We look at 12 crystals that contain bromine. Their Young's modulus, elastic constant C12 and formation energy were calculated with SevenNet-l3i5+D3(BJ). The code was SevenNet.

```
crystal    structure  Young's modulus (GPa)  C12 (GPa)  formation energy (eV/atom)
LuScBr2O2       P4mm                     62       44.0                       -3.00
Li3AgBr4        R-3m                     36       21.7                       -1.42
RbLiBrCl         R3m                     19       20.5                       -1.87
Li6CdBr8       Fm-3m                     41       20.1                       -1.62
Sn2I3Br         P3m1                     13       13.0                       -0.86
TiPbBr6         P312                     10       12.8                       -1.27
GePbBr6         P312                      8       12.4                       -0.84
ZrPbBr6         P312                     10       10.7                       -1.43
Pb2I3Br         P3m1                     14       10.7                       -0.97
SnPbBr6         P312                      8       10.6                       -0.97
Cs2SI3Br3        R3m                      8        9.1                       -1.05
PBr3            P6_3                     10        4.4                       -0.58
```

Compare elastic constant C12 and formation energy. In most cases, the crystal with the higher elastic constant C12 has the lower formation energy. The tendency does not hold for GePbBr6 and Cs2SI3Br3. The elastic constant C12 is 12.4 GPa for GePbBr6 and 9.1 GPa for Cs2SI3Br3. The formation energy is -0.84 eV/atom for GePbBr6 and -1.05 eV/atom for Cs2SI3Br3, so higher for GePbBr6.